Table of density and volume per atom for crystals of two elements

The table below contains 15 crystals of two elements, together with their density and volume per atom as calculated in VASP with BEEF-vdW. Unlike the other columns, the mean atomic mass is not calculated but taken from the formula.

\begin{tabular}{lrrr}
\hline
crystal & mean atomic mass (u) & density (g/cm³) & volume per atom (Å³) \\
\hline
Ta3Pd2 (I4/mmm) & 151.1 & 14.62 & 17.165 \\
TaGe (zinc blende) & 126.8 & 8.32 & 25.320 \\
ZrTe (NiAs type) & 109.4 & 7.49 & 24.272 \\
Cu2Mo (P6/mmm) & 74.3 & 9.24 & 13.365 \\
Ni3Sn (P6\_3/mmc) & 73.7 & 9.28 & 13.183 \\
HfO2 (P4\_2/nmc) & 70.2 & 10.25 & 11.364 \\
HfO2 (Pca2\_1) & 70.2 & 10.28 & 11.337 \\
Zr2N (CdI2 type) & 65.5 & 6.61 & 16.460 \\
Ni3Ge (P6\_3/mmc) & 62.2 & 8.91 & 11.588 \\
Ti3Cu4 (I4/mmm) & 56.8 & 6.63 & 14.235 \\
Se2C (CdI2 type) & 56.7 & 5.30 & 17.763 \\
Se2C (P6\_3/mmc) & 56.7 & 5.42 & 17.348 \\
MoP2 (C2/m) & 52.6 & 5.93 & 14.734 \\
AlNi (CsCl type) & 42.8 & 5.84 & 12.179 \\
MgO (R3m) & 20.2 & 2.73 & 12.279 \\
\hline
\end{tabular}

The table shows a tendency for the mean atomic mass to be higher in crystals whose density is higher. An exception is found in HfO2 (Pca2_1) and TaGe: although the density of HfO2 (Pca2_1) is higher (10.28 g/cm³ against 8.32 g/cm³), its mean atomic mass is lower than that of TaGe (70.2 u against 126.8 u). Although its atoms are heavier, TaGe is the less dense of the two. The reason is that they take up more room, with a volume per atom of 25.320 Å³ against 11.337 Å³ for HfO2 (Pca2_1). Of all crystals listed, Ta3Pd2 has the highest density (14.62 g/cm³), while MgO has the lowest (2.73 g/cm³).